## Computed formation energy, effective hole mass and minimum direct gap, crystals of three elements

Entries: 19 crystals of three elements. Columns: formation energy, effective hole mass and minimum direct gap, as calculated with r2SCAN in VASP. Unlike the other columns, the mean atomic mass needs no calculation: the formula fixes it.

| crystal | structure | formation energy (eV/atom) | hole mass (mₑ) | minimum direct gap (eV) | mean atomic mass (u) |
|---|---|---|---|---|---|
| Si3CO8 | C2/m | −1.947 | 1.475 | 3.503 | 18.7 |
| Mg5Zn2O7 | Immm | −2.619 | 1.586 | 3.548 | 26.0 |
| Al5InN6 | P4/mmm | −1.110 | 0.449 | 4.254 | 27.8 |
| ScGaO3 | C2/m | −2.909 | 2.075 | 4.629 | 32.5 |
| ZnGeO3 | R-3 | −1.794 | 2.121 | 3.280 | 37.2 |
| InBN2 | P3m1 | 0.035 | 0.424 | 1.186 | 38.4 |
| TiCdN2 | P3m1 | −0.774 | 0.402 | 0.944 | 47.1 |
| LiTaO3 | R-3c | −2.968 | 1.706 | 3.799 | 47.2 |
| NaPSe2 | C2/m | −0.580 | 1.255 | 0.877 | 53.0 |
| ZrSnS4 | Pc | −0.985 | 0.645 | 0.996 | 56.4 |
| Si3Ge2Sn | P3m1 | 0.090 | 0.145 | 0.464 | 58.0 |
| Zn5Se2S3 | R3m | −0.916 | 0.417 | 2.042 | 58.1 |
| LuGaO3 | P6_3/mmc | −2.999 | 1.189 | 3.306 | 58.5 |
| BaCu2O2 | I4_1/amd | −1.524 | 0.953 | 1.653 | 59.3 |
| Ga6As5P | P3m1 | −0.452 | 0.164 | 1.029 | 68.7 |
| NaAgBr2 | P3m1 | −1.217 | 1.158 | 2.314 | 72.7 |
| AlIn4As5 | I-4m2 | −0.429 | 0.086 | 0.481 | 86.1 |
| Ta3NbN4 | C2 | −1.324 | 0.185 | 0.931 | 86.5 |
| NbRhGe | half-Heusler | −0.667 | 0.427 | 1.288 | 89.5 |

As a rule, though not without exceptions, a crystal with a higher formation energy has a smaller effective hole mass. The comparison between NaPSe2 and Ta3NbN4 breaks the pattern. The formation energy is −0.580 eV/atom for NaPSe2 and −1.324 eV/atom for Ta3NbN4, but the effective hole mass of NaPSe2, 1.255 mₑ, is larger than the 0.185 mₑ found for Ta3NbN4. Of all entries, ZnGeO3 has the largest effective hole mass at 2.121 mₑ, while AlIn4As5 has the smallest at 0.086 mₑ.